## Crystals that contain gallium: calculated volume per atom, maximum zone-centre phonon frequency without LO shift and elastic constant C12

For 11 crystals that contain gallium I calculated the volume per atom, maximum zone-centre phonon frequency without LO shift and elastic constant C12 with PET-OMat-S+D3(BJ) in UPET. The results are in the table that follows.

| crystal | volume per atom (Å³) | max. phonon at Γ, no LO shift (cm⁻¹) | C12 (GPa) |
|---|---|---|---|
| Ga2InSb3 (P3m1) | 30.9 | 212 | 30 |
| Ga2CdPbAs4 (I-42m) | 26.2 | 236 | 46 |
| GaAs (zinc blende) | 23.0 | 264 | 48 |
| Ga3InTeSe3 (P3m1) | 27.0 | 287 | 21 |
| AlGa4InAs6 (R3) | 23.8 | 357 | 46 |
| GaIn5P6 (P3m1) | 24.7 | 357 | 46 |
| AlGa2SbAs2 (I-4m2) | 24.8 | 359 | 26 |
| Al6GaAs7 (I-4m2) | 22.8 | 397 | 29 |
| Ga2AgSbS5 (P3m1) | 21.8 | 409 | 28 |
| Al2Ga2InP5 (R3m) | 21.2 | 469 | 50 |
| AlGa4InN6 (R3) | 11.9 | 704 | 113 |

Sorting the table by volume per atom puts most crystals in roughly the reverse order by maximum zone-centre phonon frequency without LO shift, so a larger volume per atom usually means a lower maximum zone-centre phonon frequency without LO shift. I find that AlGa2SbAs2 and GaAs break the tendency. AlGa2SbAs2 has the larger volume per atom (24.8 Å³ to 23.0 Å³), while its maximum zone-centre phonon frequency without LO shift, 359 cm⁻¹, is higher than that of GaAs, 264 cm⁻¹.